# Calculated band gaps of crystals of space group Cm

I calculated the band gaps of 8 crystals of space group Cm with PBEsol, using GPAW, and the values are collected below. The geometries used here had been relaxed with PBE in advance. The mean atomic mass is taken from the formula and is not an output of the calculations.

```
crystal,mean atomic mass (u),band gap (eV)
Zn2Cd3S5,63,1.2
AlGa3Bi3P,112,0.0
LuTa2BiSe8,115,0.5
Mg10Al3Tl,38,0.0
Sc4AlInN6,34,0.7
AlGa2InSb4,96,0.0
Si6Ge5C,45,0.0
CdSiGe2S5,50,0.2
```

Across these crystals, the mean atomic mass shows no clear dependence on the band gap.

PBEsol tends to give band gaps that are smaller than measured ones.